**Calculated electron affinity and band gap for films that contain magnesium**

What follows is a table of electron affinity and band gap for 9 films that contain magnesium, computed with HSE06@PBE in GPAW 26.7.0. For the structures themselves, a prior relaxation with PBEsol was used.

| crystal | crystal structure | film | electron affinity (eV) | band gap (eV) |
|---|---|---|---|---|
| CaMg2Bi2(11-20) | P-3m1 | 7.1 Å | 3.6 | 0.874 |
| MgS(110) | rock salt | 5.5 Å | 3.6 | 1.774 |
| MgCd2Te3(010) | Imm2 | 20.6 Å | 3.7 | 2.237 |
| MgCdTe2(110) | I-42d | 9.1 Å | 3.3 | 2.727 |
| MgZn2Te3(11-20) | P3m1 | 8.7 Å | 3.0 | 2.842 |
| MgZnCd2S4(11-20) | P3m1 | 10.0 Å | 3.6 | 3.122 |
| MgSe(110) | zinc blende | 4.2 Å | 3.1 | 4.014 |
| MgSiO3(100) | C2/m | 18.5 Å | 2.7 | 6.425 |
| MgF2(100) | rutile | 9.3 Å | 2.6 | 8.741 |

For MgF2(100) the electron affinity is 2.6 eV, the smallest in the set, whereas MgCd2Te3(010) reaches 3.7 eV, the largest. Crystals with a larger band gap mostly have a smaller electron affinity, though not in every case.

Compare MgCd2Te3(010) with CaMg2Bi2(11-20): MgCd2Te3(010) has the larger band gap, 2.237 eV against 0.874 eV, while its electron affinity of 3.7 eV is larger than the 3.6 eV of CaMg2Bi2(11-20). Splitting the table, the 3 crystals that contain cadmium average 3.5 eV in electron affinity, and the others 3.1 eV.